The density and mean nearest-neighbour distance of 13 crystals with the rock-salt structure were determined by optB88-vdW calculations in CP2K and are presented below. The mean atomic mass is not a computed quantity but follows directly from the chemical formula.

| crystal | mean atomic mass (u) | density (g/cm³) | mean nearest-neighbour distance (Å) |
|---|---|---|---|
| LiH | 3.97 | 0.8 | 2.01 |
| NaH | 12.00 | 1.4 | 2.40 |
| TiSi | 37.98 | 3.8 | 2.55 |
| TiAs | 61.39 | 5.8 | 2.61 |
| ZrP | 61.10 | 5.4 | 2.66 |
| ZnSe | 72.18 | 6.1 | 2.70 |
| GaSe | 74.35 | 5.7 | 2.79 |
| KH | 20.05 | 1.5 | 2.80 |
| RbH | 43.24 | 2.7 | 2.98 |
| GaTe | 98.66 | 6.1 | 3.00 |
| LuBi | 191.97 | 10.5 | 3.12 |
| CsH | 66.96 | 3.5 | 3.17 |
| LaTe | 133.25 | 6.4 | 3.26 |

Of all entries, LaTe shows the largest mean nearest-neighbour distance, 3.26 Å, whereas the mean nearest-neighbour distance of LiH, 2.01 Å, is the smallest. Crystals with a larger mean nearest-neighbour distance tend to have a higher mean atomic mass.

A counterexample is given by KH and TiAs. With a mean nearest-neighbour distance of 2.80 Å, KH exceeds TiAs (2.61 Å) in this respect, but its mean atomic mass, 20.05 u, is lower than the 61.39 u found for TiAs. Similarly, RbH and ZnSe depart from the trend: although the mean nearest-neighbour distance of RbH is larger (2.98 Å compared with 2.70 Å), its mean atomic mass is lower (43.24 u versus 72.18 u). With mean nearest-neighbour distance values of 3.12 Å and 3.17 Å, LuBi and CsH are nearly matched, yet their mean atomic mass is 191.97 u and 66.96 u, respectively. Descending one group of the periodic table, as in LiH 2.01 Å, NaH 2.40 Å, KH 2.80 Å, RbH 2.98 Å, CsH 3.17 Å, the mean nearest-neighbour distance rises monotonically.